Calculated maximum atomic spin moments for crystals that contain hafnium

Below are 8 crystals that contain hafnium. Their maximum atomic spin moments come from PBE calculations carried out in GPAW 26.7.0. Unlike the other columns, the mean atomic mass comes directly from the formula, not from the calculations.

| crystal | structure | max. spin moment of an atom (μB) | mean atomic mass (u) |
|---|---|---|---|
| HfTiNb2O8 | Cmm2 | 0.54 | 45 |
| HfTiTaNbO8 | Cmm2 | 0.65 | 52 |
| Zr2HfVS8 | C2/m | 0.98 | 56 |
| ZrHf2MoO8 | Pmm2 | 1.68 | 56 |
| Zr2HfMoS8 | C2/m | 1.11 | 59 |
| HfV2MoSe8 | Cmmm | 1.27 | 84 |
| HfMoSe4 | P-4m2 | 1.64 | 98 |
| ZrHf2V | Imm2 | 1.39 | 125 |

- The mean atomic mass and the maximum atomic spin moment tend to rise together: a higher mean atomic mass usually means a larger maximum atomic spin moment.
- For HfV2MoSe8 and ZrHf2MoO8, the mean atomic mass is 84 u and 56 u, and the maximum atomic spin moment is 1.27 μB and 1.68 μB. Here the crystal with the higher mean atomic mass has the smaller maximum atomic spin moment, against the tendency.
- Of the crystals listed, 4 contain molybdenum. Their mean maximum atomic spin moment is 1.43 μB, compared with 0.89 μB for the others.
- The maximum atomic spin moment ranges from 0.54 μB for HfTiNb2O8 to 1.68 μB for ZrHf2MoO8.